The table holds volume per atom and minimum direct gap for 15 crystals that contain silicon. The values come from r2SCAN calculations run in VASP 6.6.1.

| crystal | volume per atom (Å³) | minimum direct gap (eV) |
|---|---|---|
| Zr2HfSiO8 (Amm2) | 10.75 | 4.2 |
| ZrSiO4 (P2_12_12) | 10.06 | 3.7 |
| La2MgSiO6 (P4/mmm) | 11.04 | 3.7 |
| SiSb12O20 (I23) | 14.73 | 3.1 |
| Hf3Si3N8 (P31c) | 13.26 | 3.0 |
| Si9Ge (R3m) | 20.35 | 1.7 |
| SiSn5C6 (P31m) | 14.96 | 1.7 |
| MgZnSi2As4 (I-4) | 22.44 | 1.5 |
| SiGe2Sn3N8 (Pm) | 14.10 | 1.5 |
| SiGe2 (Imm2) | 21.80 | 1.3 |
| ZnSiP2 (P-4m2) | 18.81 | 1.0 |
| SiGe (C2/m) | 21.33 | 0.7 |
| SiSn (P-3m1) | 27.13 | 0.5 |
| Si3Sn (P2/m) | 23.29 | 0.5 |
| Si6GeSn (P-42m) | 22.02 | 0.3 |

Volume per atom ranges from 10.06 Å³ for ZrSiO4 to 27.13 Å³ for SiSn. As a rule, a larger volume per atom goes with a smaller minimum direct gap, though not in every case. MgZnSi2As4 and SiGe do not fit. The volume per atom is larger for MgZnSi2As4 (22.44 Å³ against 21.33 Å³), while the minimum direct gap of MgZnSi2As4 is larger (1.5 eV against 0.7 eV). Caution: not every crystal here is known to be makeable, and some exist only on paper.